# Computed lattice thermal conductivity at 300 K and Young's modulus for crystals that contain antimony

Calculations with PBEsol in the unnamed plane-wave code provided the lattice thermal conductivity at 300 K and Young's modulus of the 13 crystals that contain antimony listed here.

| crystal | structure | lattice thermal conductivity at 300 K (W/(m K)) | Young's modulus (GPa) |
|---|---|---|---|
| Al2Ga2SbP3 | Amm2 | 22.1 | 106 |
| Al6Sb2AsP3 | P3m1 | 21.8 | 95 |
| Al4Sb3As | Amm2 | 29.5 | 79 |
| GaIn5SbP5 | Pmm2 | 11.4 | 78 |
| In6SbP5 | P3m1 | 11.0 | 72 |
| Ga5InSb6 | P3m1 | 11.1 | 70 |
| AlGa3InSb5 | R3m | 11.8 | 68 |
| In6SbAs3P2 | P3m1 | 9.1 | 66 |
| In4SbAs2P | R3m | 10.1 | 64 |
| In3SbAsP | P3m1 | 9.7 | 64 |
| AlIn2Sb2As | P3m1 | 9.8 | 60 |
| In7Sb6As | R3m | 8.3 | 54 |
| Cu3SbTe4 | I-42m | 5.0 | 50 |

Among these crystals, the Young's modulus is highest for Al2Ga2SbP3, at 106 GPa, and lowest for Cu3SbTe4, at 50 GPa. In general, the Young's modulus is higher where the lattice thermal conductivity at 300 K is higher. AlGa3InSb5 and In6SbP5 run against this tendency. The lattice thermal conductivity at 300 K is 11.8 W/(m K) for AlGa3InSb5 and 11.0 W/(m K) for In6SbP5, but the Young's modulus of AlGa3InSb5, 68 GPa, is lower than that of In6SbP5, 72 GPa. Averaged over the 5 crystals that contain aluminium, the Young's modulus is 82 GPa, compared with 65 GPa for the rest.